**Table of band gaps for crystals that contain germanium**

The band gaps were calculated for 11 crystals that contain germanium. The method is optB86b-vdW. The program is VASP. The geometries used here were relaxed with another method, LDA. The mean atomic mass comes from the formula, not from the calculations.

```json
[
  {"crystal": "Si3Ge3Sn2C2", "structure": "R3m", "mean atomic mass (u)": 56.4, "band gap (eV)": 0.000},
  {"crystal": "Ru4Si3Ge", "structure": "R3", "mean atomic mass (u)": 70.1, "band gap (eV)": 0.192},
  {"crystal": "Si14GeSn", "structure": "P-42m", "mean atomic mass (u)": 36.5, "band gap (eV)": 0.303},
  {"crystal": "Os4Si3Ge", "structure": "R3", "mean atomic mass (u)": 114.7, "band gap (eV)": 0.458},
  {"crystal": "Ge3N4", "structure": "I-43d", "mean atomic mass (u)": 39.1, "band gap (eV)": 2.033},
  {"crystal": "SiGe2SnO8", "structure": "Cmm2", "mean atomic mass (u)": 35.0, "band gap (eV)": 2.181},
  {"crystal": "Ge3N4", "structure": "P6_3/m", "mean atomic mass (u)": 39.1, "band gap (eV)": 2.241},
  {"crystal": "Ge3N4", "structure": "Fd-3m", "mean atomic mass (u)": 39.1, "band gap (eV)": 2.264},
  {"crystal": "ZrSiGe2O8", "structure": "Cmm2", "mean atomic mass (u)": 32.7, "band gap (eV)": 2.572},
  {"crystal": "HfSi4GeN8", "structure": "Pm", "mean atomic mass (u)": 34.0, "band gap (eV)": 2.966},
  {"crystal": "Si2GeN4", "structure": "Pm", "mean atomic mass (u)": 26.4, "band gap (eV)": 3.875}
]
```

The band gap ranges from 0.000 eV for Si3Ge3Sn2C2 to 3.875 eV for Si2GeN4. Crystals with a larger band gap mostly have a lower mean atomic mass. Os4Si3Ge is an exception. Its band gap is larger than that of Si3Ge3Sn2C2 (0.458 eV against 0.000 eV). But its mean atomic mass is higher: 114.7 u against 56.4 u. A further exception is Ge3N4 (I-43d) compared with Si14GeSn. The band gap of Ge3N4 (I-43d) is larger, 2.033 eV compared with 0.303 eV. Yet its mean atomic mass, 39.1 u, is higher than the 36.5 u of Si14GeSn. The 5 crystals that contain nitrogen have a mean band gap of 2.676 eV. The others have a mean of 0.951 eV. Whether all of these crystals can be made is not settled by these calculations. Some are only on paper.